## Elemental crystals: density of states near the Fermi level and Fermi velocity

Below are 7 elemental crystals. For each, the table gives density of states near the Fermi level and Fermi velocity as calculated with WC in ABINIT 10.8.3. Geometries were not relaxed here. They were taken from a relaxation with PBEsol.

```
crystal  structure  DOS within 0.2 eV of the Fermi level (states/eV per atom)  mean Fermi velocity (×10⁵ m/s)
Lu             hcp                                                       1.63                             3.1
Co             fcc                                                       1.13                             3.8
Ru             fcc                                                       1.05                             6.9
Cu             fcc                                                       0.30                            10.8
Sc             hcp                                                       1.94                             2.4
Rh             fcc                                                       1.28                             6.2
Ti             hcp                                                       1.07                             2.7
```

The highest density of states near the Fermi level is that of Sc, at 1.94 states/eV per atom. The lowest density of states near the Fermi level is that of Cu, at 0.30 states/eV per atom. There is a tendency here. Crystals with a higher Fermi velocity usually have a lower density of states near the Fermi level. Compare Rh with Ti. Rh has the higher Fermi velocity (6.2 ×10⁵ m/s against 2.7 ×10⁵ m/s), but its density of states near the Fermi level is higher (1.28 states/eV per atom against 1.07 states/eV per atom). The 3 crystals that have the hcp structure have a mean density of states near the Fermi level of 1.55 states/eV per atom. The others have a mean density of states near the Fermi level of 0.94 states/eV per atom.